Crystals of four elements compared by minimum direct gaps

The table lists the minimum direct gaps of 8 crystals of four elements, calculated with PBEsol in CP2K 2026.2. Before these calculations, r2SCAN relaxes the crystal structures. The mean atomic mass does not come from the calculations. It follows from the formula.

| crystal | structure | minimum direct gap (eV) | mean atomic mass (u) |
|---|---|---|---|
| Y2SiGeO7 | Cm | 4.4 | 35.50 |
| LiHC2O2 | P-1 | 3.3 | 10.66 |
| Rb2AgBiBr6 | Fm-3m | 2.2 | 96.72 |
| LiPTeO6 | Imma | 2.0 | 29.06 |
| BaSrPt2O6 | P-6m2 | 1.9 | 71.11 |
| LaCuSeO | P4/nmm | 1.4 | 74.36 |
| MgZnCd2Te4 | Amm2 | 0.8 | 103.11 |
| Zr2NiPtGe2 | P-4m2 | 0.8 | 96.91 |

- The mean minimum direct gap is 2.6 eV for the 5 crystals that contain oxygen and 1.3 eV for all others.
- Crystals with a larger minimum direct gap mostly have a lower mean atomic mass.
- Compare Rb2AgBiBr6 with BaSrPt2O6: Rb2AgBiBr6 has the larger minimum direct gap (2.2 eV versus 1.9 eV) but the higher mean atomic mass (96.72 u versus 71.11 u).